## Computed elastic constant C44 and estimated Vickers hardness for crystals of space group P-4m2

In MACE 0.3.16, with MACE-MPA-0+D3(BJ), the elastic constant C44 and estimated Vickers hardness were calculated for 10 crystals of space group P-4m2, and the table reports the results.

| crystal | C44 (GPa) | estimated Vickers hardness (GPa) |
|---|---|---|
| Al2GaInN4 | 129.1 | 14 |
| Al3BP2N2 | 96.6 | 11 |
| GaAlP2 | 57.5 | 6 |
| Al2GaInP4 | 53.8 | 6 |
| GaIn3As2P2 | 37.1 | 4 |
| GaAlSb2 | 36.4 | 4 |
| Al2GaInSb4 | 31.8 | 3 |
| GaIn3Sb2As2 | 30.9 | 3 |
| InAlSb2 | 28.6 | 3 |
| In2SbP | 26.9 | 3 |

Of all entries, Al2GaInN4 shows the highest elastic constant C44 and In2SbP the lowest, with 129.1 GPa and 26.9 GPa respectively. The estimated Vickers hardness and the elastic constant C44 tend to rise together: crystals with a higher estimated Vickers hardness mostly show a higher elastic constant C44. Averaged over the 5 crystals that contain antimony, the elastic constant C44 comes to 30.9 GPa. For the others the mean is 74.8 GPa.